# Outward shift of the neighbours and maximum shift of a host atom in germanium vacancies

The table holds the outward shift of the neighbours and maximum shift of a host atom of 9 germanium vacancies. All values are my own calculations with SevenNet-l3i5, run in SevenNet.

| crystal | crystal structure | defect | mean outward shift of neighbours (Å) | max. shift of a host atom (Å) |
|---|---|---|---|---|
| GeC | Imm2 | Ge vacancy (site 2 of 3), cell of 29 atoms | 0.235 | 0.24 |
| Si3Ge3N8 | R-3m | Ge vacancy (6-fold site), cell of 27 atoms | 0.049 | 0.08 |
| SiGe3Sn2N8 | C2 | Ge vacancy (site 1 of 2), cell of 27 atoms | 0.008 | 0.09 |
| Co3NiSi3Ge | R3 | Ge vacancy, cell of 31 atoms | -0.026 | 0.11 |
| TiNbGe4 | F222 | Ge vacancy (14-fold site), cell of 35 atoms | -0.061 | 0.30 |
| Si3Ge | R3m | Ge vacancy, +1.5% biaxial strain in the (0001) plane, cell of 27 atoms | -0.275 | 0.29 |
| SiGe2Pb | Pmn2_1 | Ge vacancy (next to 1 Pb and 3 Si), cell of 31 atoms | -0.413 | 2.01 |
| Si4GeC3 | P-43m | Ge vacancy, cell of 63 atoms | -0.504 | 0.50 |
| Ge7Pb | P3m1 | Ge vacancy (site 4 of 7), cell of 31 atoms | -0.613 | 2.15 |

The Ge vacancy in GeC has the largest outward shift of the neighbours in the table, 0.235 Å, and the Ge vacancy in Ge7Pb the smallest, -0.613 Å. On the whole, the outward shift of the neighbours is smaller where the maximum shift of a host atom is larger. The Ge vacancy in GeC does not fit this: its maximum shift of a host atom is larger than that of the Ge vacancy in SiGe3Sn2N8 (0.24 Å against 0.09 Å), yet its outward shift of the neighbours is larger (0.235 Å against 0.008 Å).